The table below gives calculated values of the lattice parameter c and longitudinal speed of sound for 6 crystals of space group P3m1 that contain hydrogen. All calculations used PET-OMat-S as implemented in UPET.

```
crystal        c (Å)  longitudinal speed of sound (km/s)
Sr2PH          6.966                                3.72
Ca2PH          6.406                                4.52
Sr4AlGa3Si4H4  4.939                                5.30
BaSiBH         5.232                                5.39
Sr4Al3GaSi4H4  4.907                                5.64
MnMoH          4.439                                5.70
```

- Of all entries, Sr2PH has the largest lattice parameter c (6.966 Å) and MnMoH the smallest (4.439 Å).
- With few exceptions, the longitudinal speed of sound is lower where the lattice parameter c is larger.
- For BaSiBH and Sr4AlGa3Si4H4, the trend does not hold: the lattice parameter c is 5.232 Å for BaSiBH and 4.939 Å for Sr4AlGa3Si4H4, whereas the longitudinal speed of sound is 5.39 km/s and 5.30 km/s, respectively, so the longitudinal speed of sound of BaSiBH is higher.
- A mean lattice parameter c of 5.026 Å is found for the 3 crystals that contain silicon, and one of 5.937 Å for all others.